Effective hole mass, shear modulus and transverse speed of sound across crystals of three elements

Using GPAW 26.7.0 with PBEsol, we obtained the effective hole mass, shear modulus and transverse speed of sound of 12 crystals of three elements, listed in the table below. Mean atomic masses are taken from the formulas and do not depend on the calculations.

| crystal | structure | hole mass (mₑ) | shear modulus (GPa) | transverse speed of sound (km/s) | mean atomic mass (u) |
|---|---|---|---|---|---|
| CaCd2P2 | P-3m1 | 0.173 | 38.03 | 2.753 | 65.4 |
| CsGeCl3 | R3m | 0.117 | 11.48 | 1.791 | 62.4 |
| CsGeBr3 | R3m | 0.044 | 11.10 | 1.572 | 89.1 |
| Cu4BrCl3 | P-43m | 0.599 | 10.79 | 1.518 | 55.1 |
| Ca4SeO3 | Pm-3m | 0.584 | 57.60 | 4.072 | 35.9 |
| LuNbO4 | I4_1/amd | 1.452 | 37.90 | 2.387 | 55.3 |
| Li9BiSb2 | Immm | 0.255 | 25.77 | 2.528 | 42.9 |
| CsAlS2 | C2/c | 1.815 | 8.60 | 1.665 | 56.0 |
| Al2HgTe4 | I-4 | 0.237 | 17.51 | 1.745 | 109.3 |
| Tl3IBr2 | P-6m2 | 0.295 | 5.72 | 0.918 | 150.0 |
| KAlSi | half-Heusler | 0.082 | 15.96 | 2.743 | 31.4 |
| Al2GaF9 | P4/mmm | 2.600 | 70.67 | 4.689 | 24.6 |

The shear modulus is highest for Al2GaF9 at 70.67 GPa and lowest for Tl3IBr2 at 5.72 GPa. The table shows a tendency for the shear modulus to rise along with the transverse speed of sound. Compare KAlSi and LuNbO4: the transverse speed of sound is 2.743 km/s for KAlSi and 2.387 km/s for LuNbO4, while the shear modulus is 15.96 GPa and 37.90 GPa. Against the tendency, the shear modulus of KAlSi is lower. The mean shear modulus is 9.20 GPa for the 3 crystals that contain bromine and 31.50 GPa for the remaining ones.